Calculations with WC in Quantum ESPRESSO gave the minimum direct gaps of the 8 crystals that contain oxygen shown below. The structures used here are those obtained by relaxation with r2SCAN. The mean atomic mass follows directly from each formula and is not a calculated quantity.

| crystal | structure | minimum direct gap (eV) | mean atomic mass (u) |
|---|---|---|---|
| SrSn2PbO6 | P4/mmm | 2.262 | 63 |
| NbBiO4 | Cmmm | 1.396 | 61 |
| Ba2ZrGeO6 | Fm-3m | 3.863 | 53 |
| K2NbSbO6 | Amm2 | 1.689 | 39 |
| AlGaAg2O4 | P-3m1 | 2.171 | 47 |
| La2O3 | Ia-3 | 3.581 | 65 |
| In2O3 | R-3c | 1.124 | 56 |
| AlGaO3 | R3c | 4.016 | 29 |

No clear relation between mean atomic mass and minimum direct gap is apparent in this table. Of all entries, AlGaO3 has the largest minimum direct gap, at 4.016 eV. In2O3 has the smallest, at 1.124 eV.

These calculations leave open whether every crystal listed can be made. Some are known only on paper.